# Densities of states near the Fermi level of crystals that contain silicon

For 7 crystals that contain silicon, the densities of states near the Fermi level were calculated with WC using ABINIT, and the results are collected in the table below. The geometries come from an earlier relaxation with PBEsol. The mean atomic mass needs no calculation, since it follows from the formula alone.

| crystal | structure | mean atomic mass (u) | DOS within 0.2 eV of the Fermi level (states/eV per atom) |
|---|---|---|---|
| CaSi2 | CdI2 type | 32.1 | 0.197 |
| CaSi2 | R-3m | 32.1 | 0.248 |
| CaSi2 | I4_1/amd | 32.1 | 0.262 |
| CaSi2 | fluorite | 32.1 | 0.425 |
| WSiC2 | Pmn2_1 | 59.0 | 0.472 |
| CoSi | P4/mmm | 43.5 | 0.536 |
| Ti3TaSi3Ge | Pm | 60.2 | 0.595 |

If the crystals are compared in pairs, the one with the higher mean atomic mass usually also has the higher density of states near the Fermi level. The trend does not hold everywhere. Compare WSiC2 and CoSi, with a mean atomic mass of 59.0 u and 43.5 u respectively. Although WSiC2 has the higher mean atomic mass, its density of states near the Fermi level of 0.472 states/eV per atom is lower than the 0.536 states/eV per atom found for CoSi.